The table lists the calculated maximum atomic spin moment and volume per atom of 10 crystals of space group I4/mcm. All values were obtained with PBE in VASP.

```
crystal	max. spin moment of an atom (μB)	volume per atom (Å³)
SrMnO3	2.52	11.2
NiIrGe4	0.00	15.7
Co5SiC2	0.16	9.2
V5SiBi2	0.00	16.3
MnFe4SiP2	1.72	11.3
Cr4MoGe3	1.82	13.9
Ti4CoSn2	0.00	18.7
V5B2As	0.00	11.4
Co5B2P	0.60	9.1
LaNi4Sn2	0.00	17.0
```

In general, a larger maximum atomic spin moment is accompanied by a smaller volume per atom. One deviation from the trend is found when Cr4MoGe3 is compared with Co5SiC2: with a larger maximum atomic spin moment (1.82 μB against 0.16 μB), Cr4MoGe3 nevertheless has a volume per atom that is larger (13.9 Å³ against 9.2 Å³). SrMnO3 and Co5B2P constitute a further exception. The maximum atomic spin moment of SrMnO3 (2.52 μB) is larger than that of Co5B2P (0.60 μB), but its volume per atom (11.2 Å³) is larger than that of Co5B2P (9.1 Å³).